Poisson's ratio and volume per atom in crystals of space group P1

For 11 crystals of space group P1, Poisson's ratio and volume per atom were calculated with MACE-MPA-0, using MACE. The table gives the results.

| crystal | Poisson's ratio | volume per atom (Å³) |
|---|---|---|
| La8Se7SO4 | 0.31 | 24.402 |
| Si2SnS3O3 | 0.26 | 19.201 |
| Zr3Hf3O2 | 0.33 | 17.754 |
| HfSi4Ge3O16 | 0.20 | 17.340 |
| MgZn3Cd2O6 | 0.37 | 13.778 |
| Y5In3O12 | 0.32 | 13.777 |
| MgZnCdO3 | 0.36 | 13.751 |
| BPSO3 | 0.12 | 13.306 |
| Ta3NbV2N3 | 0.33 | 12.689 |
| ScAlGa2In4O12 | 0.33 | 12.633 |
| YAl6InO12 | 0.31 | 11.111 |

Sorting by Poisson's ratio does not bring out any clear order in volume per atom.